# Table of maximum zone-centre phonon frequency without LO shift and longitudinal speed of sound for crystals that contain cerium

15 crystals that contain cerium. Columns: maximum zone-centre phonon frequency without LO shift and longitudinal speed of sound. Values calculated with MACE-MPA-0, run in MACE 0.3.16. Mean atomic mass: taken from the formula, not computed.

| crystal | max. phonon at Γ, no LO shift (cm⁻¹) | mean atomic mass (u) | longitudinal speed of sound (km/s) |
|---|---|---|---|
| CeNO4 (Cmcm) | 1249.3 | 36.35 | 4.609 |
| KCeTiO4 (P4/nmm) | 831.8 | 41.58 | 5.465 |
| BaNaCePO6 (F-43m) | 672.4 | 42.74 | 5.946 |
| CaCeZr2O7 (Imma) | 742.0 | 43.15 | 6.857 |
| Li2CeP2 (P4/nmm) | 530.2 | 43.19 | 4.643 |
| CeAsO4 (I4_1/a) | 692.8 | 46.51 | 5.513 |
| Ce2CoO4 (I4/mmm) | 629.0 | 57.60 | 5.258 |
| Ce2CuO4 (I4/mmm) | 491.2 | 58.25 | 5.457 |
| CeTiS2 (R-3m) | 299.6 | 63.03 | 4.943 |
| CeNi4Ge (Cmmm) | 298.1 | 74.59 | 5.146 |
| CeAsO (P4/nmm) | 345.8 | 77.01 | 4.830 |
| CeNi4Sn (Cmmm) | 296.8 | 82.27 | 4.731 |
| CeGd2O3 (I-4m2) | 220.7 | 83.77 | 3.879 |
| CeNi4Pb (Cmmm) | 257.2 | 97.02 | 4.001 |
| CePdSn (half-Heusler) | 131.9 | 121.75 | 3.899 |

CaCeZr2O7 has the highest longitudinal speed of sound in the table, 6.857 km/s. CeGd2O3 has the lowest, 3.879 km/s. Where the longitudinal speed of sound is higher, the maximum zone-centre phonon frequency without LO shift is mostly higher too. Counterexample: longitudinal speed of sound of Ce2CuO4 is higher than that of CeNO4 (5.457 km/s, 4.609 km/s), yet the maximum zone-centre phonon frequency without LO shift of Ce2CuO4 is lower (491.2 cm⁻¹, 1249.3 cm⁻¹). CeNi4Ge 5.146 km/s, CeNi4Sn 4.731 km/s, CeNi4Pb 4.001 km/s. Longitudinal speed of sound decreases with each step down the group. Crystals that contain oxygen: 9, mean longitudinal speed of sound 5.313 km/s. All others: mean 4.561 km/s.